The table below lists the longitudinal speed of sound, transverse speed of sound, shear modulus and bulk modulus of 11 crystals of space group Cmmm that contain ruthenium, calculated with PET-OMat-S in UPET.

```
crystal,longitudinal speed of sound (km/s),transverse speed of sound (km/s),shear modulus (GPa),bulk modulus (GPa)
TaNb2Ru9,5.8,3.1,115.45,253
NbRuO4,7.2,3.6,78.61,215
CoRu,5.9,3.6,135.85,189
Al6CoRh2Ru3,6.5,3.7,103.55,188
Al6NiRh2Ru3,6.5,3.7,101.01,184
Al4NiPt2Ru,5.2,2.5,64.49,182
Cu3Ru,5.2,2.6,68.07,175
Co3RuSi8,6.9,3.3,56.93,167
NiIr2RuSi8,5.6,2.5,43.93,165
NiRu3Si8,6.4,2.9,46.43,162
RuSiS4,6.5,3.5,50.10,104
```

Ordering the crystals by shear modulus shows that the bulk modulus mostly follows. Those with a higher shear modulus usually have a higher bulk modulus. Against this tendency, Al6CoRh2Ru3 has a higher shear modulus than NbRuO4 (103.55 GPa and 78.61 GPa) but a lower bulk modulus (188 GPa and 215 GPa). Another case of this kind concerns RuSiS4 and NiIr2RuSi8. The shear modulus of RuSiS4, at 50.10 GPa, is higher than the 43.93 GPa found for NiIr2RuSi8. Nevertheless, its bulk modulus is lower, with 104 GPa compared with 165 GPa. Among the entries, TaNb2Ru9 has the highest bulk modulus, at 253 GPa, and RuSiS4 has the lowest bulk modulus, at 104 GPa. Taken as a group, the 4 crystals that contain silicon have a mean bulk modulus of 150 GPa, against 198 GPa for the rest of the table.